# Band gap and effective hole mass of crystals of space group C2

Here we compare 10 crystals of space group C2. For each one the table gives the band gap and effective hole mass. The values come from HSE06 calculations in VASP.

```json
[
  {"crystal": "Al2Ag2S3O", "band gap (eV)": 2.987, "hole mass (mₑ)": 1.628},
  {"crystal": "Cd2Cu3AgI8", "band gap (eV)": 2.682, "hole mass (mₑ)": 0.633},
  {"crystal": "Zn4SiSn3P8", "band gap (eV)": 1.983, "hole mass (mₑ)": 0.237},
  {"crystal": "Ga2Au2TeS3", "band gap (eV)": 1.617, "hole mass (mₑ)": 0.447},
  {"crystal": "AlGa3Ag4Se8", "band gap (eV)": 1.616, "hole mass (mₑ)": 0.353},
  {"crystal": "Zn2Ge2SbP3", "band gap (eV)": 1.447, "hole mass (mₑ)": 0.219},
  {"crystal": "La2TaNbS8", "band gap (eV)": 1.303, "hole mass (mₑ)": 0.463},
  {"crystal": "ZnSiSbAs", "band gap (eV)": 1.065, "hole mass (mₑ)": 0.265},
  {"crystal": "Zn2Ge2Sb3P", "band gap (eV)": 0.810, "hole mass (mₑ)": 0.119},
  {"crystal": "Zn4Ge2SnPbAs8", "band gap (eV)": 0.619, "hole mass (mₑ)": 0.095}
]
```

At the top of the effective hole mass scale stands Al2Ag2S3O, with 1.628 mₑ. At the bottom stands Zn4Ge2SnPbAs8, with 0.095 mₑ. As a rule, a larger band gap comes with a larger effective hole mass. The rule is a tendency, not a law. An exception is Zn4SiSn3P8 against La2TaNbS8. Its band gap is larger (1.983 eV against 1.303 eV), yet its effective hole mass is smaller (0.237 mₑ against 0.463 mₑ). Another exception comes from Zn2Ge2SbP3 and ZnSiSbAs. The band gap of Zn2Ge2SbP3 is 1.447 eV, and that of ZnSiSbAs is 1.065 eV. So Zn2Ge2SbP3 has the larger band gap. Still, its effective hole mass of 0.219 mₑ is smaller than the 0.265 mₑ of ZnSiSbAs. The 3 crystals that contain silver have a mean effective hole mass of 0.871 mₑ. The others have a mean of 0.264 mₑ.